Maximum atomic spin moment, maximum shift of a host atom and outward shift of the neighbours for a set of point defects in crystals that contain sodium

The following table gathers 11 point defects in crystals that contain sodium, together with their maximum atomic spin moment, maximum shift of a host atom and outward shift of the neighbours as calculated at the PBEsol level in VASP 6.6.1.

```
crystal     crystal structure                                            defect  max. spin moment of an atom (μB)  max. shift of a host atom (Å)  mean outward shift of neighbours (Å)
NaLiTaNbO6                 R3                      Na vacancy, cell of 39 atoms                              0.07                            0.1                                   0.1
NaRhO2                   R-3m                      Na vacancy, cell of 27 atoms                              0.10                            0.1                                   0.0
NaCl                rock salt                      Na vacancy, cell of 53 atoms                              0.07                            0.1                                   0.1
NaBiS2                   R-3m               Na-on-Bi antisite, cell of 28 atoms                              0.00                            0.1                                   0.1
NaF                 rock salt                      Na vacancy, cell of 31 atoms                              0.08                            0.1                                   0.1
Na2WO4                 spinel                      Na vacancy, cell of 27 atoms                              0.09                            0.1                                   0.1
NaH                 rock salt                      Na vacancy, cell of 31 atoms                              0.04                            0.2                                   0.2
Na6AsPS8                  P-4  As-on-S antisite (next to 1 P), cell of 32 atoms                              0.32                            0.2                                   0.1
Na2TaNbO6                 R-3               Na-on-Nb antisite, cell of 40 atoms                              0.37                            0.4                                   0.1
Na2Sr2CS                  P-6                      Sr vacancy, cell of 35 atoms                              0.24                            0.8                                   0.0
Na2PdC2                 P-3m1                       C vacancy, cell of 29 atoms                              0.40                            0.9                                  -0.8
```

If you plot the maximum shift of a host atom against the maximum atomic spin moment, most points follow a rising trend, so a larger maximum atomic spin moment usually means a larger maximum shift of a host atom. Not every pair follows the trend. Compare the Na vacancy in NaRhO2 and the Na vacancy in NaH: the maximum atomic spin moment is 0.10 μB for the Na vacancy in NaRhO2 and 0.04 μB for the Na vacancy in NaH, while the maximum shift of a host atom is 0.1 Å and 0.2 Å, so here the maximum shift of a host atom is smaller for the crystal whose maximum atomic spin moment is larger. As for the maximum atomic spin moment, the two ends of the range are marked by the C vacancy in Na2PdC2 with 0.40 μB and by the Na-on-Bi antisite in NaBiS2 with 0.00 μB.